For 19 crystals of space group P3m1 that contain arsenic, the minimum direct gap and mean nearest-neighbour distance were computed at the r2SCAN level in VASP and are listed here. The column for mean atomic mass came from the formula alone, not from the calculations.

| crystal | mean atomic mass (u) | minimum direct gap (eV) | mean nearest-neighbour distance (Å) |
|---|---|---|---|
| AlGa2SbAs2 | 73.0 | 0.236 | 2.486 |
| Al5GaSb3As3 | 66.2 | 0.285 | 2.525 |
| GaIn5As3P3 | 80.1 | 0.373 | 2.549 |
| AlBAs2 | 46.9 | 0.547 | 2.201 |
| Al2GaSb2As | 73.7 | 0.588 | 2.561 |
| In3AsP2 | 80.2 | 0.614 | 2.570 |
| LuZnCuAs2 | 90.7 | 0.882 | 2.540 |
| AlIn3AsP3 | 67.4 | 1.068 | 2.497 |
| AlGa5As6 | 68.8 | 1.073 | 2.453 |
| Ga3AlAs4 | 67.0 | 1.075 | 2.453 |
| Ga4As3P | 66.8 | 1.093 | 2.417 |
| AlB2As3 | 45.6 | 1.117 | 2.132 |
| Li3LaAsP | 44.3 | 1.235 | 2.668 |
| Ga3As2P | 65.0 | 1.277 | 2.405 |
| AlGaAsP | 50.7 | 1.653 | 2.393 |
| B3SbAs2 | 50.7 | 1.714 | 2.095 |
| Al2GaAs2P | 50.8 | 1.884 | 2.410 |
| AlB2As2P | 38.2 | 1.907 | 2.082 |
| Al2GaAsP2 | 43.4 | 2.063 | 2.378 |

The mean nearest-neighbour distance ranged from 2.082 Å for AlB2As2P to 2.668 Å for Li3LaAsP. Crystals with a higher mean atomic mass mostly had a larger mean nearest-neighbour distance as well, though not in every case. Comparing AlGa5As6 with Li3LaAsP gave an exception. AlGa5As6 had a higher mean atomic mass, 68.8 u against 44.3 u, and still a mean nearest-neighbour distance that was smaller, 2.453 Å against 2.668 Å.